Distance to the site's neighbours and substitution energy for oxygen-doped crystals

For 10 oxygen-doped crystals we ran PBEsol calculations in VASP. The table shows the resulting distance to the site's neighbours and substitution energy.

```
crystal    crystal structure                                                              defect  mean distance to neighbours (Å)  substitution energy (eV)
MgZrInC                P-6m2                                           O-doped, cell of 32 atoms                             2.32                      -4.2
ZrHfN2                P4/mmm                                           O-doped, cell of 32 atoms                             2.35                      -1.1
TiMo3CN3                P3m1                                           O-doped, cell of 32 atoms                             2.21                      -1.4
Sc3AlN4                 Cmmm                                           O-doped, cell of 32 atoms                             2.24                      -3.0
Mg2SiGeN4               P2_1                                           O-doped, cell of 32 atoms                             2.00                      -0.4
Nb2CS               P6_3/mmc                                           O-doped, cell of 32 atoms                             2.40                      -1.0
TaNbC2                  R-3m                                           O-doped, cell of 28 atoms                             2.35                      -2.8
Sr2BBrN2                R-3m                                           O-doped, cell of 24 atoms                             2.95                       2.1
VF2                 P4_2/mnm  O-doped, +0.5% biaxial strain in the (001) plane, cell of 24 atoms                             1.92                      -0.7
Sc5InN6                P-3m1                                           O-doped, cell of 36 atoms                             2.28                      -2.9
```

In this table there is no clear relation between substitution energy and distance to the site's neighbours. Among these crystals, O-doped Sr2BBrN2 has the highest substitution energy (2.1 eV) and O-doped MgZrInC the lowest (-4.2 eV).